Summary: formation energy and volume per atom of crystals of space group Cm

The table lists the formation energy and volume per atom of 7 crystals of space group Cm, which I calculated with PET-OMAD-S in UPET. Only the mean atomic mass is not a calculated quantity here, since it follows from the formula.

```
crystal        formation energy (eV/atom)  volume per atom (Å³)  mean atomic mass (u)
Zn3SeS2                           -0.7694                20.221                    57
ZrHf3Pb8                           0.0418                24.553                   190
Ti5Nb                              0.0428                16.822                    55
AlIn2As2P                         -0.2853                25.355                    73
TiSi3C4                            0.2965                10.148                    23
B4Sb3P                             0.2581                16.068                    55
AlGa5In2As6N2                     -0.2481                20.575                    68
```

The largest volume per atom I found is that of AlIn2As2P (25.355 Å³). The smallest volume per atom is that of TiSi3C4 (10.148 Å³). Crystals with a larger volume per atom mostly have a higher mean atomic mass as well. This does not hold for AlIn2As2P and ZrHf3Pb8. With 25.355 Å³ against 24.553 Å³, AlIn2As2P has the larger volume per atom, yet its mean atomic mass is lower: 73 u against 190 u.